# Data set: minimum optical phonon frequency and density of states near the Fermi level of crystals that contain aluminium

This table lists the minimum optical phonon frequency and density of states near the Fermi level of 8 crystals that contain aluminium. We calculate all values with PBEsol in the unnamed plane-wave code.

| crystal | min. optical phonon at Γ (cm⁻¹) | DOS within 0.2 eV of the Fermi level (states/eV per atom) |
|---|---|---|
| Zn2AlCu5 (I4/mmm) | 130.7 | 0.3 |
| Al3Hg (P-6m2) | 43.7 | 0.3 |
| NbAl5Ni4 (P4/mmm) | 91.4 | 0.4 |
| AlCuAg (half-Heusler) | 174.1 | 0.4 |
| Al6CuW (P4/mmm) | 47.9 | 0.6 |
| Al5Mo3 (P4/mmm) | 95.3 | 0.7 |
| TiAlNiIr (P4mm) | 121.4 | 0.8 |
| TaAlAgRu (I-4m2) | 102.5 | 0.9 |

We see no clear link between the minimum optical phonon frequency and the density of states near the Fermi level across this table. The table's highest minimum optical phonon frequency belongs to AlCuAg (174.1 cm⁻¹), its lowest to Al3Hg (43.7 cm⁻¹).